This table holds calculated values for 6 point defects in crystals that contain iodine. It gives their maximum gap near the Fermi level and maximum atomic spin moment. PBEsol in GPAW was used. All structures had been relaxed with PBE first. That is a different method from the one used here.

\begin{tabular}{lrrrr}
\hline
crystal & crystal structure & defect & max. gap near the Fermi level (eV) & max. spin moment of an atom (μB) \\
\hline
BaIF & P4/nmm & Te-doped, cell of 24 atoms & 3.0 & 0.33 \\
Ba2I2O & Ibam & 25\% Se & 2.5 & 0.29 \\
MgI2 & – & Te-doped, sheet, cell of 36 atoms & 3.3 & 0.28 \\
LiIO3 & P6\_3 & I vacancy, cell of 29 atoms & 1.8 & 0.27 \\
PbICl & Pnma & Te-doped, cell of 24 atoms & 2.0 & 0.26 \\
Cs3La3Si2I4 & Cc & Hf-doped, cell of 24 atoms & 0.3 & 0.17 \\
\hline
\end{tabular}

Crystals with a larger maximum atomic spin moment mostly have a larger maximum gap near the Fermi level. Compare Te-doped BaIF and Te-doped MgI2. Te-doped BaIF has a larger maximum atomic spin moment, 0.33 μB against 0.28 μB. Yet its maximum gap near the Fermi level is smaller, 3.0 eV against 3.3 eV. The maximum gap near the Fermi level ranges from 0.3 eV for Hf-doped Cs3La3Si2I4 to 3.3 eV for Te-doped MgI2.